# Calculated longitudinal speed of sound, band gap and Debye temperature of crystals of three elements

Calculated values of longitudinal speed of sound, band gap and Debye temperature are given below for 7 crystals of three elements. All were obtained with WC in SIESTA 5.4.2.

| crystal | structure | longitudinal speed of sound (km/s) | band gap (eV) | elastic Debye temperature (K) |
|---|---|---|---|---|
| BaZrO3 | cubic perovskite | 6.9 | 3.055 | 541 |
| TaFeSb | half-Heusler | 5.3 | 0.842 | 375 |
| Na4HgSb2 | R-3m | 2.8 | 0.706 | 157 |
| Na4HgAs2 | R-3m | 3.2 | 0.538 | 190 |
| Ta2Al3Co | R-3m | 6.0 | 0.000 | 477 |
| LaSn2Pb | P4/mmm | 3.3 | 0.000 | 196 |
| Ti2CdPb | Pmmm | 4.3 | 0.000 | 287 |

No clear relation between the band gap and the Debye temperature is found in this table.

It is known that WC usually gives smaller band gaps than are measured.